Computed distance to the site's neighbours and change in volume per atom of indium-doped crystals that contain germanium

The distance to the site's neighbours and change in volume per atom given here for 13 indium-doped crystals that contain germanium were obtained by calculation, using PET-OMat-S as implemented in UPET.

```
crystal      crystal structure                      defect  mean distance to neighbours (Å)  change in volume (%)
Si3GeO8                   P2/m  In-doped, cell of 48 atoms                             2.07                  4.15
Ge2N2O                  Cmc2_1  In-doped, cell of 40 atoms                             2.08                  1.69
SiGe5N8                    I-4  In-doped, cell of 28 atoms                             2.10                  3.38
MgZnGeSnO6                  R3  In-doped, cell of 40 atoms                             2.12                  1.24
GeCS4                      I-4  In-doped, cell of 30 atoms                             2.51                  2.28
Si7Ge                       Cm  In-doped, cell of 32 atoms                             2.53                  1.66
Si5Ge7                      Cm  In-doped, cell of 36 atoms                             2.56                  1.54
SiGe3                     P3m1  In-doped, cell of 32 atoms                             2.56                  1.75
SiGe11                    P3m1  In-doped, cell of 48 atoms                             2.60                  1.43
SiGe4Sn3                  P3m1  In-doped, cell of 32 atoms                             2.68                  1.66
Ge3Sn                   P6_3mc  In-doped, cell of 32 atoms                             2.69                  1.29
Si2Ge13Sn                 P3m1  In-doped, cell of 48 atoms                             2.70                  0.77
Sc2GeTe2Se2               Imm2  In-doped, cell of 35 atoms                             2.98                  1.52
```

There is a tendency, with some exceptions, for the change in volume per atom to be smaller in crystals where the distance to the site's neighbours is larger. Compare In-doped SiGe4Sn3 with In-doped MgZnGeSnO6. Although In-doped SiGe4Sn3 has the larger distance to the site's neighbours (2.68 Å, against 2.12 Å for In-doped MgZnGeSnO6), its change in volume per atom of 1.66 % is larger than the 1.24 % of In-doped MgZnGeSnO6. In-doped SiGe5N8 and In-doped MgZnGeSnO6 are a useful pair to compare. Their distance to the site's neighbours is nearly equal, 2.10 Å and 2.12 Å, while the change in volume per atom differs clearly, 3.38 % and 1.24 %.